To get a feel for how such data can be read, we start from a table of 10 crystals that contain sulfur. Their band gap and effective electron mass were calculated with LDA in FLEUR MaX-R8.1. The structures used here were not relaxed with the same method but had been relaxed beforehand with PBEsol. The mean atomic mass in the table is not a result of the calculations. It follows directly from the chemical formula.

| crystal | band gap (eV) | electron mass (mₑ) | mean atomic mass (u) |
|---|---|---|---|
| PtS (P4_2/mmc) | 0.5 | 1.1 | 113.6 |
| Zr2CdHgS6 (R32) | 0.7 | 0.4 | 68.8 |
| PtSn3S8 (R-3m) | 0.8 | 0.5 | 67.3 |
| Cd2PbSeS2 (P3m1) | 1.0 | 0.2 | 95.9 |
| Ga2CdS4 (spinel) | 1.3 | 0.1 | 54.3 |
| MgCd2S3 (P3m1) | 1.4 | 0.2 | 57.6 |
| CaPbS2 (R-3m) | 1.6 | 0.3 | 77.8 |
| K2BaS2 (P-3m1) | 2.5 | 0.3 | 55.9 |
| MgS (rock salt) | 2.6 | 0.3 | 28.2 |
| BaNa2S2 (P-3m1) | 2.8 | 0.3 | 49.5 |

The band gap and the mean atomic mass generally move in opposite directions here: where the band gap is larger, the mean atomic mass is usually lower. The comparison of Cd2PbSeS2 with Zr2CdHgS6 goes against the trend. Although Cd2PbSeS2 has the larger band gap of the two, 1.0 eV rather than 0.7 eV, its mean atomic mass is higher: 95.9 u against 68.8 u.

Another case worth looking at is CaPbS2, whose band gap of 1.6 eV is larger than the 0.8 eV of PtSn3S8, while its mean atomic mass of 77.8 u is nevertheless higher than the 67.3 u we find for PtSn3S8. Of all the crystals listed, BaNa2S2 has the largest band gap (2.8 eV) and PtS the smallest (0.5 eV).

Keep in mind that LDA tends to give band gaps that are smaller than those found in measurements.